**Calculated change in volume per atom, substitution energy and distance to the site's neighbours for point defects in crystals that contain titanium**

Below are 16 point defects in crystals that contain titanium. For each one, the table gives change in volume per atom, substitution energy and distance to the site's neighbours. The values come from PET-OMat-S calculations in UPET 0.3.1.

\begin{tabular}{lrrrrr}
\hline
crystal & crystal structure & defect & change in volume (\%) & substitution energy (eV) & mean distance to neighbours (Å) \\
\hline
TiPd3 & Cu3Au type & Zr-doped, cell of 32 atoms & 1.113 & -0.63 & 2.82 \\
ZrHfTiN3 & P3m1 & Sc-doped, cell of 24 atoms & -0.535 & -0.61 & 2.26 \\
Ti2Pt2SiGe & P-4m2 & Co-doped, cell of 24 atoms & -1.843 & 0.70 & 2.46 \\
TiTaNbAl9 & Fmm2 & Ga-doped, cell of 36 atoms & 0.032 & 0.05 & 2.83 \\
TiMo3 & Pm-3n & W-doped, cell of 32 atoms & 0.085 & 0.10 & 2.93 \\
HfTi3Si4 & Pm & Ta-doped, cell of 32 atoms & -0.880 & 0.59 & 2.67 \\
Zr2TiN3 & P2/m & Pb-doped, cell of 24 atoms & 3.240 & 6.28 & 2.52 \\
Ti3Ta3Al2C4 & P-3m1 & Nb-doped, cell of 48 atoms & 0.089 & 0.27 & 2.26 \\
TiAlCoAg & P4mm & Zr-doped, −3.6\% biaxial strain in the (001) plane, cell of 32 atoms & 0.824 & 0.29 & 2.85 \\
Ti3Al8W & Amm2 & Zr-doped, cell of 36 atoms & 1.231 & -0.12 & 2.88 \\
Ti6TaVC4 & Cm & Hf-doped, cell of 24 atoms & 1.623 & 0.16 & 2.22 \\
Ti6CN5 & Cmmm & Pb-doped, cell of 24 atoms & 6.678 & 8.83 & 2.36 \\
TiN & rock salt & Pd-doped, cell of 54 atoms & 0.941 & 5.89 & 2.32 \\
Ti2AlN & P6\_3/mmc & Co-doped, cell of 32 atoms & -1.018 & 1.23 & 2.89 \\
ZrHfTi2Si8 & Cm & W-doped, cell of 24 atoms & -0.281 & 1.76 & 2.69 \\
BaCaTi2O6 & Amm2 & Sr-doped, cell of 40 atoms & -1.155 & -0.29 & 2.83 \\
\hline
\end{tabular}

The substitution energy ranges from −0.63 eV for Zr-doped TiPd3 to 8.83 eV for Pb-doped Ti6CN5. Sorting by substitution energy gives no clear order in distance to the site's neighbours. The two look unrelated in this set. 5 crystals here contain nitrogen. Their mean substitution energy is 4.32 eV. For the others, it is 0.26 eV.

All defects here are neutral. The energies refer to exchanging atoms with the pure elements.